# Results for crystals that contain molybdenum: volume per atom, density of states near the Fermi level and formation energy

The table lists the volume per atom, density of states near the Fermi level and formation energy of 12 crystals that contain molybdenum, calculated with PBEsol in VASP 6.6.1.

| crystal | structure | volume per atom (Å³) | DOS within 0.2 eV of the Fermi level (states/eV per atom) | formation energy (eV/atom) |
|---|---|---|---|---|
| Co2MoB4 | Immm | 8.04 | 0.261 | -0.4773 |
| WMoB2 | I-4m2 | 10.23 | 0.329 | -0.5000 |
| Fe6CoMo | P-6m2 | 10.54 | 1.175 | 0.0421 |
| CaCrMoO6 | P312 | 12.15 | 0.559 | -2.2970 |
| CoAgMo6 | Pm-3 | 14.82 | 1.155 | 0.2381 |
| TaAl5CuMo | P4/mmm | 14.91 | 0.423 | -0.2338 |
| TiMo6 | Fmmm | 15.36 | 0.724 | -0.0433 |
| TiAl5AgMo | P4/mmm | 15.37 | 0.530 | -0.2406 |
| WMo3 | C2/m | 15.44 | 0.559 | -0.0062 |
| TaW2Mo | P4/mmm | 16.02 | 0.378 | -0.0799 |
| Ta3Mo2 | I4/mmm | 16.59 | 0.877 | -0.1657 |
| HfMoSe5 | I4mm | 39.49 | 0.625 | -0.2042 |

No crystal in the table exceeds the density of states near the Fermi level of Fe6CoMo (1.175 states/eV per atom), and none falls below that of Co2MoB4 (0.261 states/eV per atom). A higher formation energy mostly goes with a higher density of states near the Fermi level. The tendency does not hold for TaW2Mo and CaCrMoO6: the formation energy of TaW2Mo is higher (-0.0799 eV/atom against -2.2970 eV/atom), but its density of states near the Fermi level, 0.378 states/eV per atom, is lower than that of CaCrMoO6, 0.559 states/eV per atom.